Entries: 8 crystals that contain nitrogen. Columns: volume per atom and density, as calculated with PET-OMat-S in UPET. Mean atomic mass comes from the formula alone, not from the calculations.

```
crystal,structure,mean atomic mass (u),volume per atom (Å³),density (g/cm³)
W3MoN4,P-6m2,87.9,10.31,14.16
Ta3Nb2VN6,P31m,72.0,11.34,10.54
HfNb2CN2,C2/m,67.4,11.49,9.74
ZrNbN2,C2/m,53.0,11.58,7.60
Ga2InN3,C222,49.4,13.11,6.26
Zr3TiN4,R-3m,47.2,11.52,6.81
Cr3CuN,Pm-3m,46.7,10.82,7.17
Al2InBN4,P3m1,29.5,10.74,4.55
```

Where the density is higher, the mean atomic mass is higher in most cases. Cr3CuN and Ga2InN3 run against this: Cr3CuN has the higher density (7.17 g/cm³ against 6.26 g/cm³), yet its mean atomic mass is lower, 46.7 u against 49.4 u. Density equals mean atomic mass over volume per atom. Ga2InN3 has heavier atoms than Cr3CuN, but they take up 13.11 Å³ against 10.82 Å³, and that is why Ga2InN3 ends up less dense.